## Electron mean free path at 300 K and shear modulus of crystals of two elements

Unnamed-code calculations at the PBEsol level were carried out for 9 crystals of two elements, and the resulting electron mean free path at 300 K and shear modulus are tabulated below.

```
crystal  structure  electron mean free path at 300 K (nm)  shear modulus (GPa)
Ta2Nb3        R-3m                                      3                52.41
VSi2        I4/mmm                                     11               136.68
Al5Co       I4/mcm                                      8                51.82
TaMo          Cmmm                                     13                86.32
LuAg     CsCl type                                      9                36.53
Ta2Mo3        R-3m                                     18               104.22
TaW           Cmmm                                     11                81.81
Mo2N         P-31m                                      2               137.96
AlMo          Cmmm                                      9                84.23
```

Among the crystals listed, Mo2N has the highest shear modulus, at 137.96 GPa, and LuAg the lowest, at 36.53 GPa. Within this set of crystals, the electron mean free path at 300 K shows no evident dependence on the shear modulus. The electron mean free path at 300 K is 11 nm for VSi2 and 2 nm for Mo2N, a clear difference, even though the shear modulus is almost the same (136.68 GPa and 137.96 GPa). The mean shear modulus amounts to 103.18 GPa among the 4 crystals that contain molybdenum and to 71.85 GPa among the rest.